# Crystals that contain strontium: maximum zone-centre phonon frequency without LO shift, Fermi velocity and density of states near the Fermi level

Calculations with PBE in GPAW were carried out for 7 crystals that contain strontium. The table gives the resulting maximum zone-centre phonon frequency without LO shift, Fermi velocity and density of states near the Fermi level. The mean atomic mass is derived from the formula alone and does not come from the calculations.

| crystal | structure | mean atomic mass (u) | max. phonon at Γ, no LO shift (cm⁻¹) | mean Fermi velocity (×10⁵ m/s) | DOS within 0.2 eV of the Fermi level (states/eV per atom) |
|---|---|---|---|---|---|
| SrTl | CsCl type | 146 | 86 | 7.8 | 0.59 |
| SrCd | CsCl type | 100 | 98 | 5.7 | 0.73 |
| Sr3Hg | Fm-3m | 116 | 110 | 3.0 | 0.93 |
| Sr3Cd | Fm-3m | 94 | 111 | 2.8 | 1.00 |
| Sr3In | Fm-3m | 94 | 113 | 3.8 | 0.76 |
| SrMg | CsCl type | 56 | 164 | 4.7 | 0.91 |
| SrSi2 | R-3m | 48 | 392 | 4.3 | 0.21 |

There is a general tendency for the Fermi velocity to be lower in crystals whose density of states near the Fermi level is higher. Comparing SrCd with SrSi2 gives a counterexample. The density of states near the Fermi level is higher for SrCd (0.73 states/eV per atom against 0.21 states/eV per atom), while the Fermi velocity is higher (5.7 ×10⁵ m/s against 4.3 ×10⁵ m/s). The highest Fermi velocity in the table belongs to SrTl, at 7.8 ×10⁵ m/s. The lowest belongs to Sr3Cd, at 2.8 ×10⁵ m/s.